### Band gaps, computed for crystals of space group P-4m2

This table contains 12 crystals of space group P-4m2 with their band gaps, calculated with vdW-DF-C09 in SIESTA 5.4.2. All structures had been relaxed beforehand using PBE. The mean atomic mass is not a calculated result. It follows from the chemical formula.

| crystal | mean atomic mass (u) | band gap (eV) |
|---|---|---|
| Hf3NbS8 | 74 | 0.000 |
| BiVO4 | 54 | 0.000 |
| Hf3SnS8 | 76 | 0.000 |
| Zr2HfNbO8 | 48 | 0.000 |
| BiSbO4 | 66 | 0.000 |
| GaInN2 | 53 | 0.209 |
| Hf3TiS8 | 70 | 0.330 |
| NbBiO4 | 61 | 0.437 |
| ZrHf3S8 | 74 | 0.605 |
| Zr2HfGeO8 | 47 | 0.888 |
| TaBiO4 | 76 | 1.064 |
| Zr2HfSiO8 | 43 | 1.575 |

No clear dependence of mean atomic mass on band gap is apparent in these data. Crystals that contain zirconium (4 entries) have a mean band gap of 0.767 eV, the others one of 0.255 eV.